Point defects in crystals that contain zirconium: outward shift of the neighbours, maximum shift of a host atom and density of states near the Fermi level

We look at 15 point defects in crystals that contain zirconium. Their outward shift of the neighbours, maximum shift of a host atom and density of states near the Fermi level were calculated with r2SCAN. The code was the unnamed code.

```
crystal    crystal structure                                                                                       defect  mean outward shift of neighbours (Å)  max. shift of a host atom (Å)  DOS within 0.4 eV of the Fermi level (states/eV per atom)
Zr3WMo2N6                 R3                                             W-on-Mo antisite (site 2 of 2), cell of 36 atoms                                 -0.03                          0.033                                                       0.25
ScZrHg6                P-6m2                                            Sc-on-Hg antisite (site 1 of 2), cell of 24 atoms                                 -0.02                          0.205                                                       0.57
Zr4O                     R-3                                                    O vacancy (site 2 of 2), cell of 29 atoms                                  0.01                          0.051                                                       0.67
Zr6CN3                    R3                                              C-on-N antisite (site 3 of 3), cell of 30 atoms                                  0.02                          0.024                                                       0.55
Zr2Al3Au                R-3m                                                          Al-on-Au antisite, cell of 48 atoms                                  0.03                          0.033                                                       0.63
Zr2NbMoN4               Pmm2                                                          Zr-on-Nb antisite, cell of 32 atoms                                  0.03                          0.042                                                       0.37
ZrHfTi2N4               Pmmm                                                                 Hf vacancy, cell of 31 atoms                                  0.03                          0.137                                                       0.38
ZrHfTi2N2               Cmmm                                                                 Hf vacancy, cell of 23 atoms                                  0.06                          0.102                                                       0.55
ZrHf2TiN4               C2/m                                                                 Zr vacancy, cell of 31 atoms                                  0.06                          0.155                                                       0.28
Zr5Al2C3                R-3m                                                    C vacancy (site 2 of 2), cell of 29 atoms                                  0.07                          0.074                                                       0.38
Zr3C2                   R-3c                                                                  C vacancy, cell of 29 atoms                                  0.07                          0.106                                                       0.60
ZrN                rock salt                                                                 Zr vacancy, cell of 31 atoms                                  0.07                          0.072                                                       0.31
ZrHfC2                  R-3m                                                                  C vacancy, cell of 27 atoms                                  0.09                          0.093                                                       0.16
ZrV2             cubic Laves                                                           Zr-on-V antisite, cell of 24 atoms                                  0.17                          0.179                                                       1.72
ZrVC2                 P4/mmm  C vacancy (next to 4 V and 2 Zr), +1.5% biaxial strain in the (001) plane, cell of 31 atoms                                  0.17                          0.268                                                       0.38
```

The Zr-on-V antisite in ZrV2 has the highest density of states near the Fermi level, at 1.72 states/eV per atom. The C vacancy in ZrHfC2 has the lowest, at 0.16 states/eV per atom. In this table, maximum shift of a host atom and density of states near the Fermi level show no clear relation.